## Calculated Debye temperature and volume per atom: crystals that contain indium

Let me start with what is in the table: 10 crystals that contain indium and their Debye temperature and volume per atom, each value from an unnamed-code calculation with r2SCAN.

| crystal | structure | elastic Debye temperature (K) | volume per atom (Å³) |
|---|---|---|---|
| GaIn2N3 | P3m1 | 433.3 | 14.2 |
| GaIn2P3 | P3m1 | 337.7 | 23.9 |
| AlInCu2Se4 | I-4 | 264.4 | 23.1 |
| InAuSb2 | P-4m2 | 113.1 | 32.1 |
| Mg3ZnIn2 | P-62m | 200.7 | 21.7 |
| LuGa2InO6 | P-3m1 | 490.8 | 11.7 |
| In2SbP | P-4m2 | 240.7 | 30.2 |
| Ti2InB | P6_3/mmc | 472.1 | 16.2 |
| Ga2In2SbP3 | Cmm2 | 315.8 | 25.0 |
| ScGa2InO6 | P-3m1 | 575.2 | 11.2 |

As a rough rule in this table, a larger volume per atom goes along with a lower Debye temperature, with some exceptions. One exception is Ga2In2SbP3 against Mg3ZnIn2: Ga2In2SbP3 has the larger volume per atom (25.0 Å³ against 21.7 Å³), yet its Debye temperature is higher, 315.8 K against 200.7 K. Nothing in the table has a volume per atom above that of InAuSb2, 32.1 Å³, or below that of ScGa2InO6, 11.2 Å³.